Table of density of states near the Fermi level and maximum atomic spin moment for point defects in crystals that contain manganese

For 12 point defects in crystals that contain manganese I calculated the density of states near the Fermi level and maximum atomic spin moment with LDA, running the calculations in VASP. The table lists the results. I took the crystal structures as relaxed with PBEsol and did not relax them again.

| crystal | crystal structure | defect | DOS within 0.4 eV of the Fermi level (states/eV per atom) | max. spin moment of an atom (μB) |
|---|---|---|---|---|
| MnFe | CsCl type | 12.5% Ni | 1.654 | 1.61 |
| Mn3Fe3Co2 | P-4m2 | 16.7% Ni | 1.420 | 2.41 |
| MnFe3Ni12 | P4/mmm | middle pair of Co dopants, cell of 16 atoms | 1.076 | 2.73 |
| Mn2Co2N | Cmmm | O-doped, cell of 25 atoms | 1.002 | 2.43 |
| SrMn2P2 | P-3m1 | Mn vacancy, cell of 29 atoms | 0.889 | 1.60 |
| MnSi | P2_13 | Si-on-Mn antisite, cell of 32 atoms | 0.862 | 0.72 |
| MnPd | CsCl type | Ni-doped, cell of 32 atoms | 0.744 | 3.59 |
| MnAlCo2 | Heusler | 25% Ni | 0.617 | 2.74 |
| MnRhAs | P-62m | 16.7% Cu | 0.598 | 3.06 |
| MnS2 | Fd-3m | 25% Cr | 0.583 | 2.55 |
| MnCo2Sn | Heusler | Ni-doped, cell of 32 atoms | 0.563 | 3.08 |
| MnCuSb | I-4m2 | Pb-doped, cell of 24 atoms | 0.523 | 3.66 |

I find the highest density of states near the Fermi level for MnFe with 12.5% Ni (1.654 states/eV per atom) and the lowest density of states near the Fermi level for Pb-doped MnCuSb (0.523 states/eV per atom). The density of states near the Fermi level and the maximum atomic spin moment tend to run against each other: where the density of states near the Fermi level is higher, the maximum atomic spin moment is mostly smaller.

This does not hold for Mn3Fe3Co2 with 16.7% Ni and the Si-on-Mn antisite in MnSi: Mn3Fe3Co2 with 16.7% Ni has the higher density of states near the Fermi level of the two, 1.420 states/eV per atom against 0.862 states/eV per atom, and still the larger maximum atomic spin moment, 2.41 μB against 0.72 μB. For the 3 crystals that contain iron, the density of states near the Fermi level averages 1.383 states/eV per atom, against 0.709 states/eV per atom for the remaining ones.